Using r2SCAN as implemented in VASP, we computed the effective electron mass and band gap of 15 crystals of 5 elements. The table below summarizes these values. The calculations start from structures that had already been relaxed with PBEsol. Unlike the other columns, the mean atomic mass comes from the formula rather than from the calculations.

```
crystal	structure	electron mass (mₑ)	mean atomic mass (u)	band gap (eV)
ZrHfTiPb3O9	P3m1	1.5	72	3.179
Mg2ZnCdS2O2	Pm	0.2	40	1.864
CaScPbBiO6	F-43m	0.5	60	2.705
BaNaTiBiO6	F-43m	0.3	51	1.034
ScAlGa4In2O12	P1	0.3	39	3.052
ZrHfGeSnO8	Pmmm	0.4	49	1.909
BaMgZrHfO6	Pmmm	0.4	53	2.705
MgCdGeSnO6	R3	0.3	42	2.208
Y2Al4GaInN8	C2/m	0.2	36	1.342
Na2SiSnCO7	P2_1/m	0.6	26	3.904
KLaZrHfO6	F-43m	2.9	54	3.208
Ag2SiSnCO7	P2_1/m	0.4	41	2.117
Sc2AlGaInN5	Imm2	0.5	37	1.901
Ba2Sr2Mg2P3Cl3	Cm	0.3	58	0.310
Mg2Cd2HgSe4S	Pm	0.1	82	0.935
```

The largest band gap in the table belongs to Na2SiSnCO7 (3.904 eV), and the smallest belongs to Ba2Sr2Mg2P3Cl3 (0.310 eV). Crystals with a larger effective electron mass tend to have a larger band gap as well. An exception is Sc2AlGaInN5: its effective electron mass is larger than that of ScAlGa4In2O12 (0.5 mₑ against 0.3 mₑ), yet its band gap is smaller (1.901 eV against 3.052 eV). Another case that runs against the trend involves Ba2Sr2Mg2P3Cl3 and Mg2ZnCdS2O2. Although the effective electron mass of Ba2Sr2Mg2P3Cl3 is larger (0.3 mₑ versus 0.2 mₑ), its band gap (0.310 eV) is smaller than that of Mg2ZnCdS2O2 (1.864 eV).